The 10 crystals that contain chlorine in this table are compared by formation energy, net spin moment per atom and band gap. The calculations used PBEsol and were run in VASP. PBEsol usually underestimates band gaps compared with measurement.

```
crystal      structure  formation energy (eV/atom)  net moment per atom (μB)  band gap (eV)
GdCl3           P6_3/m                      −2.359                      1.75           2.22
Pr2MnN2Cl2      I4/mmm                      −1.596                      1.02           0.00
Li2FeCl4          Cmmm                      −1.371                      0.57           0.00
DyTl2CuCl6       Fm-3m                      −1.358                      0.50           0.00
K2ReCl6          Fm-3m                      −1.310                      0.33           0.73
CsCuCl3       P6_3/mmc                      −1.162                      0.20           0.00
CsCuBrCl2         Cmcm                      −1.116                      0.19           0.00
CdCuCl4            I-4                      −0.757                      0.17           0.50
Ni2PCl            P3m1                      −0.183                      0.11           0.00
Tl4MoPbCl12       R-3m                      −0.924                      0.09           0.00
```

Ni2PCl has the highest formation energy in the table (−0.183 eV/atom). The lowest formation energy is found for GdCl3 (−2.359 eV/atom). With some exceptions, the crystals with larger net spin moments per atom are those with lower formation energies. The tendency does not hold for CdCuCl4 and Tl4MoPbCl12. The net spin moment per atom of CdCuCl4, 0.17 μB, is larger than that of Tl4MoPbCl12, 0.09 μB, but its formation energy, −0.757 eV/atom, is higher than the −0.924 eV/atom of Tl4MoPbCl12.